**Calculated formation energy and density of states near the Fermi level for crystals of three elements**

Here you will find 11 crystals of three elements together with their formation energy and density of states near the Fermi level. Every value comes from an r2SCAN calculation run in VASP 6.6.1.

| crystal | structure | formation energy (eV/atom) | DOS within 0.2 eV of the Fermi level (states/eV per atom) |
|---|---|---|---|
| ThRu3Si2 | P6/mmm | -0.7762 | 0.54 |
| ZrTiGe | R3m | -0.2851 | 0.49 |
| CsCu4As3 | P4/mmm | -0.1598 | 0.48 |
| InTlPt | half-Heusler | -0.3214 | 0.44 |
| Ti2MoGe2 | P4/mbm | -0.6004 | 0.36 |
| AgPd2Sn2 | P3m1 | -0.3578 | 0.30 |
| NiPdSi2 | Pmc2_1 | -0.4828 | 0.27 |
| AgSnBi | R-3m | 0.0833 | 0.27 |
| Si2GePb5 | Cm | 0.3317 | 0.16 |
| GaPd5P | P4/mmm | -0.5866 | 0.13 |
| W2MoSi6 | Fmmm | -0.3582 | 0.07 |

If you sort by formation energy, Si2GePb5 comes out on top with 0.3317 eV/atom, while ThRu3Si2 sits at the bottom with -0.7762 eV/atom. Knowing the density of states near the Fermi level of a crystal here tells you little about its formation energy.